**Table of volume per atom and density for crystals that contain titanium**

For 12 crystals that contain titanium, the volume per atom and density were calculated with PBE using the unnamed code. The results are given in the table.

| crystal | structure | volume per atom (Å³) | density (g/cm³) |
|---|---|---|---|
| Ca3Ti | P4/mmm | 33.3 | 2.10 |
| TiSn2Te3 | P6/mmm | 27.5 | 6.73 |
| TiCd3Pd | P6_3/mmc | 22.3 | 7.34 |
| Ti3Br | Fm-3m | 17.4 | 5.32 |
| LuTi3F | Pm-3m | 17.1 | 6.57 |
| Ti2W | P-6m2 | 16.8 | 9.22 |
| TiAl | Cmcm | 16.5 | 3.76 |
| Ti3SiC2 | P6_3/mmc | 12.1 | 4.49 |
| TiB2 | P4/mmm | 12.0 | 3.20 |
| TiO2 | anatase | 11.7 | 3.79 |
| ScTi3N3 | Pm-3m | 11.4 | 4.80 |
| HfTi3N4 | Pm-3m | 10.2 | 7.67 |

Of the crystals in the table, Ca3Ti has the largest volume per atom (33.3 Å³) and HfTi3N4 the smallest volume per atom (10.2 Å³). Sorting the crystals by density does not produce any clear ordering in volume per atom. The mean atomic mass (in u) divided by the volume per atom (in Å³) gives the density, and the factor 1.6605 converts the result to g/cm³.